Below are electron affinity and mean nearest-neighbour distance of 9 films that contain selenium. All values were calculated in GPAW 26.7.0 with r2SCAN.

| crystal | crystal structure | film | electron affinity (eV) | mean nearest-neighbour distance (Å) |
|---|---|---|---|---|
| Na4SeS(101) | P4/mmm | 15.3 Å | 1.382 | 2.8445 |
| CaSe(001) | rock salt | 14.7 Å | 2.364 | 2.9411 |
| MgPbTeSe(11-20) | R3m | 8.5 Å | 3.353 | 2.6937 |
| MgCdSeS(11-20) | P3m1 | 8.3 Å | 3.672 | 2.4609 |
| ZnSe(10-10) | wurtzite | 13.8 Å | 3.738 | 2.4058 |
| SnSe(001) | rock salt | 15.0 Å | 3.777 | 2.8435 |
| GeSnSe2(110) | Cmc2_1 | 8.3 Å | 3.838 | 2.6031 |
| InCuSe2(110) | I-42d | 6.1 Å | 4.387 | 2.4172 |
| HfTiSe4(010) | P2_1/m | 7.7 Å | 5.239 | 2.4562 |

The mean nearest-neighbour distance is largest for CaSe(001) (2.9411 Å) and smallest for ZnSe(10-10) (2.4058 Å). In most cases a crystal with a larger mean nearest-neighbour distance has a smaller electron affinity. Compared with MgCdSeS(11-20), SnSe(001) has the larger mean nearest-neighbour distance (2.8435 Å against 2.4609 Å), yet its electron affinity of 3.777 eV is larger than the 3.672 eV of MgCdSeS(11-20). With mean nearest-neighbour distance values of 2.8445 Å and 2.8435 Å, Na4SeS(101) and SnSe(001) are close, yet their electron affinity differs clearly: 1.382 eV against 3.777 eV.